This table holds the effective hole mass and band gap of 7 crystals that contain cadmium. The numbers come from PBE calculations run in SIESTA. The structures used here come from an earlier relaxation with PBEsol, which is another method.

| crystal | structure | hole mass (mₑ) | band gap (eV) |
|---|---|---|---|
| Ta2ZnCdO7 | Imma | 1.4 | 1.93 |
| Zn4CdS5 | R3m | 0.5 | 1.86 |
| In2CdS4 | spinel | 0.9 | 1.39 |
| CdPbSeS | R3m | 0.6 | 0.99 |
| CdSe2 | Pa-3 | 0.4 | 0.77 |
| Zn2Al2CdO6 | R3m | 1.2 | 0.69 |
| RbYCdN2 | Ima2 | 1.8 | 0.37 |

The band gap spans from 0.37 eV for RbYCdN2 to 1.93 eV for Ta2ZnCdO7. Effective hole mass and band gap seem unrelated in this set of crystals. Neither follows the other in a clear way. 3 crystals in the table contain zinc. Their mean band gap is 1.49 eV. For the others, the mean is 0.88 eV.